### Crystals that contain bromine and their band gaps

We ran LDA calculations in GPAW on 17 crystals that contain bromine, and what you see in the table are the resulting band gaps. We took the structures as relaxed with PBEsol and then ran the calculations on them. Unlike the other values, the mean atomic mass doesn't come from a calculation. The formula fixes it.

```
crystal        structure  band gap (eV)  mean atomic mass (u)
LiBr           rock salt           4.82                  43.4
KBr            rock salt           3.97                  59.5
RbBrO3               R3m           3.67                  42.7
Rb2LiRhBr6         P-3m1           1.29                  76.0
K2PtI3Br            Amm2           1.02                 104.8
Cs2Pb2H3Br3         Pmm2           0.73                  92.3
Na8Tl2Br2ClF7         Pm           0.59                  46.0
Cs2Ge2Br3Cl3       P-4m2           0.47                  75.7
Rb2Ge2Br3Cl3       P-4m2           0.38                  66.2
K2Ge2Br3Cl3        P-4m2           0.33                  57.0
Tl2Ge2Br3Cl3       P-4m2           0.25                  90.0
BaSbBr              Fdd2           0.00                 113.0
KTiPBr               R3m           0.00                  49.5
Fe2PBr              R-3m           0.00                  55.6
Na2PBrO8              P3           0.00                  23.7
CsTiBr3         P6_3/mmc           0.00                  84.1
Ba2Fe4P3Br3         Amm2           0.00                  69.2
```

For mean atomic mass and band gap, there's no clear pattern across the table.